Here are 10 crystals that contain silicon. For each one we give the density and formation energy, calculated with vdW-DF-C09 in SIESTA.

| crystal | density (g/cm³) | formation energy (eV/atom) |
|---|---|---|
| RuSi (P2_13) | 8.162 | -0.65 |
| PdSi (P2_13) | 7.784 | -0.43 |
| NiSi (P2_13) | 6.376 | -0.46 |
| Ge2SiN4 (R3m) | 5.635 | -0.58 |
| CoPdRu2Si8 (R3m) | 5.560 | -0.30 |
| Co3NiSi8 (Pm-3m) | 4.965 | -0.51 |
| SiGe2Sn (Cm) | 4.744 | 0.06 |
| Si3Ge5 (R3m) | 4.159 | 0.02 |
| Li2SiTe3 (Imm2) | 3.991 | -0.47 |
| BaNa2SiSe4 (I-42m) | 3.985 | -1.26 |

SiGe2Sn has the highest formation energy in the table, at 0.06 eV/atom. BaNa2SiSe4 has the lowest formation energy, at -1.26 eV/atom. In this table, the density and the formation energy show no clear relation.